# Band gaps for a set of crystals that contain beryllium

The following 18 crystals that contain beryllium were calculated with HSE06@PBE in GPAW, and the table gives their band gaps. All calculations used geometries relaxed beforehand with PBE. Unlike the other columns, the mean atomic mass is obtained from the formula and not computed.

```
crystal             mean atomic mass (u)  band gap (eV)
RbBe2BO3F2 (R32)                      22          7.663
MgBeS4 (P2_1/c)                       27          3.049
ZnBeS2 (P3m1)                         35          4.236
BeAl2O4 (Pnma)                        18          7.942
BeCdSi2P4 (I-4)                       38          2.068
BeSe (zinc blende)                    44          3.518
BeS (zinc blende)                     21          4.130
Be3HgSeS3 (P3m1)                      50          0.998
NaBeAs (P6_3/mmc)                     36          2.007
Be2GaN2Cl (P-6m2)                     25          2.083
SrBeS4 (P2_1/c)                       37          2.064
BaBeS4 (P2_1/c)                       46          1.649
ZnBeO2 (I-42d)                        27          4.438
CaBeS4 (P2_1/c)                       30          2.847
BeGeAs2 (I-42d)                       58          1.169
Be3HgO4 (I-42m)                       36          3.068
MgBe2Pb2S5 (C2/m)                     62          0.928
BeCd2Se2S (Imm2)                      71          1.917
```

- Of the crystals listed, BeAl2O4 has the largest band gap, at 7.942 eV, and MgBe2Pb2S5 the smallest, at 0.928 eV.
- A larger band gap mostly goes with a lower mean atomic mass in this set.
- A counterexample is ZnBeS2 against Be2GaN2Cl: its band gap is larger (4.236 eV against 2.083 eV), but its mean atomic mass of 35 u is higher than the 25 u of Be2GaN2Cl.
- A mean band gap of 5.778 eV is found for the 4 crystals that contain oxygen, and one of 2.333 eV for the rest.